Below are the densities of states near the Fermi level of 9 crystals that contain lead. The calculations used LDA as implemented in GPAW 26.7.0. These calculations start from structures relaxed with r2SCAN. No calculation is needed for the mean atomic mass, since the formula determines it.

| crystal | mean atomic mass (u) | DOS within 0.2 eV of the Fermi level (states/eV per atom) |
|---|---|---|
| ScVPb2O6 (P4/mmm) | 61 | 0.069 |
| ZnBePb2As4 (I-42m) | 99 | 0.083 |
| Ge2Pb5C3 (P3m1) | 122 | 0.212 |
| GePb2C (R3m) | 125 | 0.248 |
| CsLaPb2O6 (P4/mmm) | 78 | 0.248 |
| Pb2TeS (Fmmm) | 144 | 0.303 |
| TiNiGePb (Pmn2_1) | 97 | 0.417 |
| Mg5Pb (R32) | 55 | 0.432 |
| ZrTaPb2O6 (P4/mmm) | 78 | 0.444 |

The density of states near the Fermi level is highest for ZrTaPb2O6, at 0.444 states/eV per atom, and lowest for ScVPb2O6, at 0.069 states/eV per atom. The mean atomic mass does not follow the density of states near the Fermi level in any clear way here.